Calculated Young's modulus, volume per atom, heat capacity at 300 K and effective hole mass for crystals that contain aluminium

This table collects calculated Young's modulus, volume per atom, heat capacity at 300 K and effective hole mass for 8 crystals that contain aluminium. The calculations used r2SCAN and were carried out in VASP.

```
crystal           Young's modulus (GPa)  volume per atom (Å³)  isobaric heat capacity at 300 K (J/(K·mol of atoms))  hole mass (mₑ)
Al3GaO6 (R3)                        372                 8.779                                                  16.5             1.8
ScAlO3 (R3c)                        279                 9.772                                                  17.5             1.1
AlGa3O6 (R3)                        304                 9.383                                                  17.9             1.5
AlInO3 (R3c)                        276                10.178                                                  18.1             2.7
Al3As2N (Cmc2_1)                    151                17.582                                                  20.1             0.5
Al6As5N (P31m)                      127                20.119                                                  21.1             0.3
Al3SbAsP (Cm)                       106                24.065                                                  21.8             0.3
AlIn4As5 (I-4m2)                     81                27.253                                                  23.5             0.1
```

The heat capacity at 300 K ranges from 16.5 J/(K·mol of atoms) for Al3GaO6 to 23.5 J/(K·mol of atoms) for AlIn4As5. In general, a higher heat capacity at 300 K goes with a lower Young's modulus in this table. AlGa3O6 is an exception to this: its heat capacity at 300 K is higher than that of ScAlO3 (17.9 J/(K·mol of atoms) against 17.5 J/(K·mol of atoms)), yet its Young's modulus is higher (304 GPa against 279 GPa). The 4 crystals that contain oxygen have a mean heat capacity at 300 K of 17.5 J/(K·mol of atoms), against 21.6 J/(K·mol of atoms) for the others.